# Point defects in crystals that contain aluminium: change in volume per atom and maximum gap near the Fermi level

For 15 point defects in crystals that contain aluminium I calculated the change in volume per atom and maximum gap near the Fermi level with r2SCAN, running the calculations in VASP. The table lists the results.

```
crystal     crystal structure                      defect  change in volume (%)  max. gap near the Fermi level (eV)
Al3InSb4                P-43m                    6.25% Ge                -1.412                               1.144
Al2GaIn2P5                 Cm  Mg-doped, cell of 30 atoms                -0.468                               1.859
AlP               zinc blende   S-doped, cell of 54 atoms                -0.357                               1.924
AlGa2InO6                  R3  Si-doped, cell of 40 atoms                 0.116                               3.208
Al2Ga3InP6               Pmm2                     16.7% S                 0.274                               1.493
InAlN2                   P3m1   O-doped, cell of 36 atoms                 0.740                               1.040
Al6AsP5                    Cm  Ge-doped, cell of 36 atoms                 0.896                               1.449
Al2GaInN4                 I-4  Zn-doped, cell of 32 atoms                 0.956                               1.754
AlGaAsP                  Pmm2  Hg-doped, cell of 32 atoms                 1.193                               1.375
Al5InP6                  C222  Ge-doped, cell of 24 atoms                 1.204                               1.186
Al2GaSb2As               Imm2  Sn-doped, cell of 30 atoms                 2.289                               0.774
Al5InN6                    Cm  Sn-doped, cell of 36 atoms                 2.935                               2.530
AlCuS2                  I-42d  Pb-doped, cell of 32 atoms                 3.510                               1.721
AlCuO2               P6_3/mmc  Se-doped, cell of 32 atoms                 4.446                               1.486
Na3AlP2                  Ibam                    12.5% Te                 5.244                               1.857
```

Across this table, the change in volume per atom shows no clear dependence on the maximum gap near the Fermi level. In this table Si-doped AlGa2InO6 reaches the largest maximum gap near the Fermi level, 3.208 eV, while Sn-doped Al2GaSb2As has the smallest maximum gap near the Fermi level, 0.774 eV.